# Films with (010) faces compared by density of states near the Fermi level and work function

Values of density of states near the Fermi level and work function were computed with PW91 in VASP for 9 films with (010) faces. They are listed below. Structural relaxation had been carried out beforehand with PBE.

| crystal | crystal structure | film | DOS within 0.2 eV of the Fermi level (states/eV per atom) | work function (eV) |
|---|---|---|---|---|
| VNiPt(010) | Imm2 | 11.0 Å | 1.28 | 4.580 |
| W3MoSi8(010) | Cmmm | 3.9 Å | 1.13 | 4.549 |
| CoNiSiGe(010) | Pmn2_1 | 5.3 Å | 1.03 | 4.736 |
| BaScSiGe(010) | – | 8 Å, Ge at the surface | 0.95 | 3.339 |
| WP2(010) | Cmc2_1 | 5.6 Å | 0.78 | 5.056 |
| WMoSi3Ge(010) | Amm2 | 6.9 Å | 0.67 | 4.339 |
| ZrHfSi2(010) | Pmc2_1 | 15.9 Å | 0.58 | 3.892 |
| ZnGa8Pt(010) | – | 12 Å, Ga at the surface | 0.39 | 4.062 |
| NiPtGe2(010) | Pmn2_1 | 11.2 Å | 0.38 | 4.691 |

Of all crystals in the table, VNiPt(010) has the highest density of states near the Fermi level, at 1.28 states/eV per atom. NiPtGe2(010) has the lowest, at 0.38 states/eV per atom. A clear trend of the density of states near the Fermi level with the work function is not found for these crystals. CoNiSiGe(010) and NiPtGe2(010) differ little in work function (4.736 eV against 4.691 eV) but clearly in density of states near the Fermi level (1.03 states/eV per atom against 0.38 states/eV per atom).